Calculated density of states near the Fermi level and lattice parameter a for crystals of space group I4/mmm

We calculated density of states near the Fermi level and lattice parameter a for 9 crystals of space group I4/mmm. All values come from vdW-DF3-opt2 calculations carried out in Quantum ESPRESSO.

```
crystal,DOS within 0.2 eV of the Fermi level (states/eV per atom),a (Å)
AgPd3,1.413,3.92
CoGe2,0.581,3.27
InAuSn,0.446,4.17
CuAuSn,0.302,4.13
AlCu5Au2,0.292,4.32
AgAu3,0.277,4.10
AlCu5Hg2,0.250,4.23
AlCd2Cu5,0.236,4.16
TaAl3,0.169,3.85
```

Within this set, there is no evident tendency linking density of states near the Fermi level with lattice parameter a. Of the crystals in the table, 4 contain copper. Their mean lattice parameter a is 4.21 Å, against 3.86 Å for the others.